### Calculated distance to the site's neighbours and change in volume per atom of point defects in crystals that contain silicon

The values in the table are not measured but calculated: distance to the site's neighbours and change in volume per atom for 18 point defects in crystals that contain silicon, obtained with r2SCAN in the unnamed plane-wave code.

| crystal | crystal structure | defect | mean distance to neighbours (Å) | change in volume (%) |
|---|---|---|---|---|
| Si4GeC3 | Pm | B-doped, cell of 32 atoms | 1.8547 | -2.284 |
| CdCu2SiS4 | Pmn2_1 | Zn-doped, cell of 32 atoms | 2.3754 | -1.560 |
| W2MoSi4Ge2 | Fmm2 | V-doped, cell of 27 atoms | 2.6106 | -0.579 |
| CaAl8Au4Si | P4mm | Pt-doped, cell of 28 atoms | 2.4946 | -0.510 |
| Ta6AlSiC4 | P-6m2 | N-doped, cell of 48 atoms | 2.2318 | -0.116 |
| In2Si2O7 | Fd-3m | H-doped, cell of 44 atoms | 2.0111 | -0.046 |
| Si5Ge5Pb2 | P3m1 | Sb-doped, cell of 36 atoms | 2.5405 | 0.054 |
| SiGe3 | C2/m | Mn-doped, cell of 48 atoms | 2.4433 | 0.507 |
| TiVSiGe | Pmm2 | Ag-doped, cell of 32 atoms | 2.8125 | 0.823 |
| SiGe9 | I-4 | P-doped, cell of 40 atoms | 2.4220 | 1.043 |
| TiNbSi4 | F222 | Hf-doped, cell of 36 atoms | 2.8820 | 1.129 |
| Ni2PtIrSi4 | Pm | Al-doped, cell of 32 atoms | 2.6332 | 1.542 |
| Si3C | R3m | 25% B | 2.0240 | 1.751 |
| SiO2 | P4_2/mnm | P-doped, cell of 24 atoms | 1.8477 | 2.271 |
| NbSiC2 | P3m1 | P-doped, cell of 36 atoms | 2.3674 | 2.271 |
| Nb2WSi3C6 | P3m1 | As-doped, cell of 48 atoms | 2.2296 | 2.837 |
| Mg2SiO4 | Cmc2_1 | Sb-doped, cell of 42 atoms | 2.0890 | 5.241 |
| SiGe5N8 | Pm | Ce-doped, cell of 28 atoms | 2.1383 | 5.251 |

The largest distance to the site's neighbours in the table is that of Hf-doped TiNbSi4, at 2.8820 Å. At the other end stands P-doped SiO2, with 1.8477 Å. For this set, the change in volume per atom and the distance to the site's neighbours appear to be unrelated. A mean distance to the site's neighbours of 1.9826 Å is found for the 3 crystals that contain oxygen, and one of 2.4040 Å for the rest.